Below are 6 sheets that contain germanium. The columns give their electron affinity and ionisation energy. These values come from r2SCAN+D3(BJ) calculations in VASP. The crystal structures were relaxed beforehand with PBE+D3(BJ).

```
crystal           form  electron affinity (eV)  ionisation energy (eV)
Ge2AsP    single layer                    3.79                     5.6
GaGeTe    single layer                    4.02                     5.2
GeS2          4 layers                    4.31                     5.9
GeSn3Se8      2 layers                    5.63                     6.1
GeSeS         2 layers                    5.91                     6.0
CdGeI6        4 layers                    6.10                     6.2
```

Crystals with a larger electron affinity mostly have a higher ionisation energy as well. This is a tendency, not a strict rule. Compare GaGeTe with Ge2AsP. The electron affinity is larger for GaGeTe, at 4.02 eV against 3.79 eV. The ionisation energy of GaGeTe, 5.2 eV, is nevertheless lower than that of Ge2AsP, 5.6 eV.